B3PW91 calculations with PySCF were performed for 10 crystals that contain phosphorus, and the resulting band gaps are given in the table. Structural relaxation was performed separately, using PBEsol, before the properties were computed. Mean atomic masses were obtained from the formulae rather than from the calculations.

```
crystal	band gap (eV)	mean atomic mass (u)
In4As3P (Amm2)	0.89	89.38
AlInSbP (P-4m2)	1.28	73.63
GaIn2AsP2 (Imm2)	1.64	72.71
GaIn2P3 (P3m1)	1.67	65.38
GaInP2 (P3m1)	1.73	61.62
GaBSbP (P3m1)	1.73	58.32
OsP2 (Pnnm)	1.90	84.06
AlGaIn2P4 (P3m1)	1.96	56.28
AlInAsP (R3m)	2.36	61.92
Al4As3P (Amm2)	2.58	45.46
```

Crystals with a larger band gap tend to show a lower mean atomic mass. One counterexample is found in OsP2, whose band gap is larger than that of GaIn2P3 (1.90 eV against 1.67 eV) while its mean atomic mass is higher (84.06 u against 65.38 u). For the 4 crystals that contain aluminium, the band gap averages 2.04 eV, against 1.59 eV for all other entries.